### Formation energy, density and minimum direct gap of crystals that contain silicon

For 8 crystals that contain silicon, the formation energy, density and minimum direct gap were calculated with r2SCAN using VASP, and the results are given below.

```
crystal       structure  formation energy (eV/atom)  density (g/cm³)  minimum direct gap (eV)
Ru4Si3Ge             R3                     −0.5472             8.71                      0.4
HgSiO3              R32                     −1.5657             8.60                      1.0
Na2La2Si3O10     I4/mmm                     −3.0005             5.17                      4.3
Si2Ge2SnC          Imm2                      0.1683             4.82                      0.6
Ti5SiN8           F-43m                     −1.5356             4.32                      0.7
Si7Ge9               Cm                      0.0123             4.11                      0.7
SnSiO4              I-4                     −2.2360             3.26                      4.2
SiC            P4_2/mnm                     −0.2774             3.10                      3.3
```

Across the table, the formation energy tends to be lower in crystals whose minimum direct gap is larger. The tendency does not hold for Si7Ge9 and Ru4Si3Ge. Although the minimum direct gap of Si7Ge9, 0.7 eV, is larger than that of Ru4Si3Ge, 0.4 eV, its formation energy of 0.0123 eV/atom is higher than the −0.5472 eV/atom of Ru4Si3Ge. The 3 crystals that contain oxygen have a mean formation energy of −2.2674 eV/atom, the others one of −0.4359 eV/atom. Si2Ge2SnC has the highest formation energy, 0.1683 eV/atom, while Na2La2Si3O10 has the lowest, −3.0005 eV/atom.